**The formation energy and net spin moment per atom of crystals of space group C2/m that contain fluorine**

The table lists the formation energy and net spin moment per atom of 8 crystals of space group C2/m that contain fluorine, all calculated with PBE+U in VASP 6.6.1.

```
crystal	formation energy (eV/atom)	net moment per atom (μB)
K2Mn2O3F2	-2.219	0.89
Cs2LiFe3F12	-2.870	0.28
Hf2CoAgF11	-3.433	0.20
NaVOF3	-2.923	0.17
FeAg2O2F	-1.138	0.00
BaSrMn3F10	-3.419	0.00
Na2V2O3F2	-2.468	0.00
Li4Mn3O6F	-2.275	0.00
```

No clear connection between the formation energy and the net spin moment per atom appears among these crystals.